# Results for crystals that contain platinum: transverse speed of sound, entropy at 298 K and elastic constant C11

This table holds calculated values of transverse speed of sound, entropy at 298 K and elastic constant C11 for 14 crystals that contain platinum. The calculations used PET-OMAD-S and were run in UPET.

| crystal | structure | transverse speed of sound (km/s) | entropy at 298 K (J/(K·mol of atoms)) | C11 (GPa) |
|---|---|---|---|---|
| AgPt | P4/mmm | 1.9 | 39.91 | 323.81 |
| CuPtSb2 | P-3m1 | 1.8 | 42.38 | 140.10 |
| Li2AlPt | F-43m | 2.3 | 24.97 | 111.93 |
| AlPt5P | P4/mmm | 2.2 | 35.70 | 316.61 |
| CuPt | WC type | 2.1 | 37.36 | 346.70 |
| HfPtRuSi2 | I-4m2 | 2.8 | 30.08 | 288.16 |
| In2Pt | antifluorite | 1.6 | 43.25 | 131.50 |
| PtBi | NiAs type | 1.4 | 48.73 | 144.12 |
| ZrPtSi | half-Heusler | 2.5 | 29.82 | 218.47 |
| LiPt2 | cubic Laves | 2.5 | 36.42 | 230.81 |
| V3Pt | Pm-3n | 3.0 | 28.88 | 386.13 |
| ZrPt3 | Cu3Au type | 2.5 | 38.04 | 331.76 |
| Pt3Pb | Cu3Au type | 1.5 | 46.27 | 233.56 |
| Cu2Pt | cubic Laves | 2.1 | 36.68 | 262.60 |

The table shows a tendency for the transverse speed of sound to drop as the entropy at 298 K rises. An exception appears between HfPtRuSi2 (entropy at 298 K 30.08 J/(K·mol of atoms), transverse speed of sound 2.8 km/s) and Li2AlPt (entropy at 298 K 24.97 J/(K·mol of atoms), transverse speed of sound 2.3 km/s). The entropy at 298 K is higher for HfPtRuSi2, but its transverse speed of sound is higher. At the top of the transverse speed of sound range stands V3Pt with 3.0 km/s. At the bottom stands PtBi with 1.4 km/s.